For this screening we calculated the formation energy and degree of spin polarisation near the Fermi level of 16 crystals of three elements using PBE as implemented in SIESTA, and the results are collected in the table.

```
crystal	structure	formation energy (eV/atom)	degree of spin polarisation (%)
CrCoF4	Cmmm	-2.0686	100.00
CrCo2Si	Heusler	-0.3149	99.85
MnAgBr2	R3m	-0.2782	74.24
Fe4Co3Ni	Cmmm	-0.0508	68.71
Fe4CoNi	Amm2	-0.0312	65.42
Co3Ni2W2	I4mm	0.0892	54.81
Ni2PBr	P3m1	0.0085	51.23
Co2Ni3O5	R-3m	-0.5892	50.11
NiPdPt2	Pmmm	-0.0400	42.14
TaCoN2	P-6m2	-0.4663	35.59
HfMoS4	P-4m2	-0.8690	32.31
Co2Rh2Ru	I4/mmm	0.0599	22.93
MnMoO4	Cmmm	-1.9548	13.22
Zr2Co3Os	R-3m	-0.3442	11.01
MnCrP2	P-3m1	-0.4963	7.74
CaMnSb2	I4/mmm	-0.4233	5.92
```

- The degree of spin polarisation near the Fermi level spans from 5.92 % for CaMnSb2 up to 100.00 % for CrCoF4.
- There is no clear link between the degree of spin polarisation near the Fermi level and the formation energy in these results.
- CrCoF4 and CrCo2Si have nearly the same degree of spin polarisation near the Fermi level (100.00 % and 99.85 %), but their values of formation energy differ clearly: -2.0686 eV/atom against -0.3149 eV/atom.